**Densities of states near the Fermi level of crystals of space group Amm2**

For 12 crystals of space group Amm2, the densities of states near the Fermi level were calculated with Quantum ESPRESSO at the PBE level and are given in the table. The calculations used crystal structures relaxed with PBEsol. The mean atomic mass depends only on the formula and is therefore not a calculated result.

```
crystal,DOS within 0.2 eV of the Fermi level (states/eV per atom),mean atomic mass (u)
Fe3Pt2Re3,0.82,140
ZrTiNiSi3,0.74,47
TaPbSeO3,0.51,86
TiVSi4,0.50,35
TiTaSi4,0.43,57
ZrHf3N2,0.43,109
TiNbSi4,0.42,42
Al2Ni2CuAg,0.37,57
TaW2CN2,0.34,98
Al2W2BC,0.33,74
NbMoO5,0.26,38
HfTiSi4,0.23,56
```

No clear relation between the mean atomic mass and the density of states near the Fermi level can be seen in this table.